Below, the outward shift of the neighbours and maximum shift of a host atom of 15 oxygen vacancies are shown. These values were obtained from PBEsol calculations in Quantum ESPRESSO.

```json
[
  {"crystal": "HfTiSi2O8", "crystal structure": "P3", "defect": "O vacancy (site 3 of 4), cell of 35 atoms", "mean outward shift of neighbours (Å)": -0.3, "max. shift of a host atom (Å)": 0.305},
  {"crystal": "MgZn4O5", "crystal structure": "Cm", "defect": "O vacancy (site 1 of 5), cell of 29 atoms", "mean outward shift of neighbours (Å)": -0.2, "max. shift of a host atom (Å)": 0.232},
  {"crystal": "MgCO3", "crystal structure": "R-3c", "defect": "O vacancy, cell of 39 atoms", "mean outward shift of neighbours (Å)": -0.2, "max. shift of a host atom (Å)": 0.173},
  {"crystal": "Ba2TiPbO6", "crystal structure": "Fm-3m", "defect": "O vacancy, cell of 29 atoms", "mean outward shift of neighbours (Å)": -0.1, "max. shift of a host atom (Å)": 0.453},
  {"crystal": "HfTi2NbO8", "crystal structure": "Pmmm", "defect": "O vacancy (next to 2 Nb and 1 Ti), cell of 35 atoms", "mean outward shift of neighbours (Å)": -0.1, "max. shift of a host atom (Å)": 0.189},
  {"crystal": "V2O5", "crystal structure": "Pmmn", "defect": "O vacancy (2-fold site), cell of 27 atoms", "mean outward shift of neighbours (Å)": -0.1, "max. shift of a host atom (Å)": 2.385},
  {"crystal": "IrO2", "crystal structure": "Cmmm", "defect": "O vacancy (site 2 of 2), +1% biaxial strain in the (110) plane, cell of 23 atoms", "mean outward shift of neighbours (Å)": -0.1, "max. shift of a host atom (Å)": 0.068},
  {"crystal": "PtMoO4", "crystal structure": "Cmmm", "defect": "O vacancy (next to 1 Mo and 2 Pt), cell of 23 atoms", "mean outward shift of neighbours (Å)": 0.0, "max. shift of a host atom (Å)": 0.177},
  {"crystal": "RuO2", "crystal structure": "P4_2/mnm", "defect": "O vacancy, cell of 23 atoms", "mean outward shift of neighbours (Å)": 0.0, "max. shift of a host atom (Å)": 0.039},
  {"crystal": "BaNb3O6", "crystal structure": "R3m", "defect": "O vacancy, cell of 29 atoms", "mean outward shift of neighbours (Å)": 0.0, "max. shift of a host atom (Å)": 0.157},
  {"crystal": "ZrTi3O8", "crystal structure": "C222", "defect": "O vacancy (site 1 of 3), cell of 35 atoms", "mean outward shift of neighbours (Å)": 0.0, "max. shift of a host atom (Å)": 0.173},
  {"crystal": "Mn3Zn2O8", "crystal structure": "P6_3mc", "defect": "O vacancy (next to 2 Mn and 1 Zn), cell of 25 atoms", "mean outward shift of neighbours (Å)": 0.2, "max. shift of a host atom (Å)": 0.253},
  {"crystal": "CsRbO", "crystal structure": "half-Heusler", "defect": "O vacancy, −0.5% biaxial strain in the (001) plane, cell of 23 atoms", "mean outward shift of neighbours (Å)": 0.2, "max. shift of a host atom (Å)": 0.231},
  {"crystal": "NbPO5", "crystal structure": "P4/nmm", "defect": "O vacancy (next to 1 Nb), cell of 27 atoms", "mean outward shift of neighbours (Å)": 0.3, "max. shift of a host atom (Å)": 0.331},
  {"crystal": "Ta3NbO10", "crystal structure": "Pm", "defect": "O vacancy (site 8 of 10), cell of 27 atoms", "mean outward shift of neighbours (Å)": 0.8, "max. shift of a host atom (Å)": 1.216}
]
```

At the top of the range in maximum shift of a host atom stands the O vacancy in V2O5, with 2.385 Å. At the bottom stands the O vacancy in RuO2, with 0.039 Å. In this table, no clear relation is seen between outward shift of the neighbours and maximum shift of a host atom.